The following values of the formation energy, volume per atom and density refer to 12 crystals that contain phosphorus and were obtained from RPBE calculations performed with SIESTA.

| crystal | structure | formation energy (eV/atom) | volume per atom (Å³) | density (g/cm³) |
|---|---|---|---|---|
| Al2PN | R-3m | -0.4282 | 12.3 | 3.34 |
| Al2PN | P-4m2 | -0.7051 | 15.4 | 2.68 |
| TaP | WC type | -0.9133 | 16.1 | 10.90 |
| Ga2PN | P3m1 | -0.1990 | 16.9 | 4.54 |
| ZnNiPCl | I-4m2 | -0.2088 | 17.5 | 4.52 |
| ZrP | P6_3/mmc | -1.4133 | 19.0 | 5.35 |
| Al2SbP | R-3m | -0.1324 | 20.3 | 4.22 |
| Na3Li3P2 | P3m1 | -0.4504 | 20.4 | 1.54 |
| GaAlP2 | R3m | -0.5297 | 21.5 | 3.06 |
| Al6AsP5 | P31m | -0.6221 | 21.7 | 2.50 |
| AlGa6InP8 | Pm | -0.4190 | 22.4 | 3.74 |
| Al6As5P | P31m | -0.5349 | 23.7 | 3.31 |

Among the crystals listed, Al2SbP has the highest formation energy, at -0.1324 eV/atom, and ZrP the lowest, at -1.4133 eV/atom. Within this table, the density and the formation energy show no clear relation to each other.